For 10 crystals that contain oxygen, the density, minimum direct gap and volume per atom were calculated with RPBE in SIESTA and are given in the table. Unlike the other values, the mean atomic mass is obtained from the formula alone.

```
crystal           structure  mean atomic mass (u)  density (g/cm³)  minimum direct gap (eV)  volume per atom (Å³)
Mg2SiO4              spinel                 20.10            3.346                    4.406                 9.975
NaCuO                I4/mmm                 34.18            3.411                    1.354                16.638
Li5CuSO2             P4/mmm                 18.03            2.223                    2.593                13.473
La2SO2                P-3m1                 68.38            5.517                    3.386                20.578
SnO2               P4_2/nmc                 50.24            6.716                    0.399                12.421
MgO                P6_3/mmc                 20.15            2.799                    3.157                11.954
LaAlO3     cubic perovskite                 42.78            6.295                    3.693                11.284
Ba2LaNbO6             Fm-3m                 60.25            5.817                    2.969                17.199
Ba2ZrSnO6             Fm-3m                 58.06            6.272                    3.228                15.371
HfPbSO2              P4/mmm                 89.95            8.214                    1.694                18.183
```

A tendency is seen for the volume per atom to be larger in crystals whose mean atomic mass is higher. An exception is LaAlO3: its mean atomic mass is higher than that of Li5CuSO2 (42.78 u against 18.03 u), yet its volume per atom is smaller (11.284 Å³ against 13.473 Å³).